## Crystals that contain oxygen: elastic constant C44, volume per atom and band gap

The following values of the elastic constant C44, volume per atom and band gap refer to 8 crystals that contain oxygen and were obtained from WC calculations performed with Quantum ESPRESSO. Band gaps from WC usually underestimate the measured values.

| crystal | C44 (GPa) | volume per atom (Å³) | band gap (eV) |
|---|---|---|---|
| Au2O (Pn-3m) | 2 | 17.22 | 0.0 |
| CsAlO2 (Fd-3m) | 77 | 16.75 | 4.4 |
| RbAlO2 (Fd-3m) | 73 | 16.34 | 3.4 |
| KAlO2 (Fd-3m) | 70 | 16.14 | 2.9 |
| SrZrO3 (cubic perovskite) | 74 | 14.14 | 3.3 |
| SrHfO3 (cubic perovskite) | 81 | 13.90 | 3.8 |
| SrSnO3 (cubic perovskite) | 82 | 13.44 | 1.3 |
| TiGeO3 (cubic perovskite) | 77 | 11.35 | 2.0 |

In general, a higher elastic constant C44 goes together with a smaller volume per atom in this set, although the relation is not strict. An exception is CsAlO2 compared with KAlO2: its elastic constant C44 is higher, 77 GPa against 70 GPa, yet its volume per atom, 16.75 Å³, is larger than the 16.14 Å³ of KAlO2.